This table holds calculated band gaps for 6 crystals that contain silicon. The method was PBE+D3(BJ), and the program was Quantum ESPRESSO. Structures come from an earlier relaxation with PBEsol. The mean atomic mass is not a calculated result but follows from the formula.

```
crystal  structure  band gap (eV)  mean atomic mass (u)
InSi     rock salt            0.0                 71.45
SiPbS4         I-4            0.9                 60.59
SnSiO4      C222_1            3.1                 35.13
MgSiN2      Pna2_1            4.2                 20.10
Mg2SiO4     spinel            5.1                 20.10
SiO2            Cc            5.6                 20.03
```

Where the band gap is larger, the mean atomic mass is mostly lower.